### Crystals of space group P2_1/m that contain selenium: lattice parameter b and minimum direct gap

For 7 crystals of space group P2_1/m that contain selenium, the table gives the lattice parameter b and minimum direct gap as calculated with r2SCAN+rVV10 in VASP.

| crystal | b (Å) | minimum direct gap (eV) |
|---|---|---|
| Pb2TeSe | 4.471 | 0.817 |
| Sn2TeSe | 4.282 | 0.749 |
| GeSnSeS | 3.898 | 1.149 |
| ZrSe3 | 3.766 | 0.896 |
| HfSeS | 3.688 | 1.216 |
| WMoTe3Se | 3.487 | 1.075 |
| Mo2SeS3 | 3.207 | 1.544 |

Highest value of minimum direct gap: Mo2SeS3, 1.544 eV. Lowest value: Sn2TeSe, 0.749 eV. A larger lattice parameter b generally goes with a smaller minimum direct gap. Pb2TeSe and Sn2TeSe run against this tendency. Pb2TeSe has the larger lattice parameter b, 4.471 Å against 4.282 Å, but its minimum direct gap, 0.817 eV, is larger than the 0.749 eV of Sn2TeSe. Of the crystals in the table, 3 contain sulfur. Their mean minimum direct gap is 1.303 eV, against 0.884 eV for the remaining ones.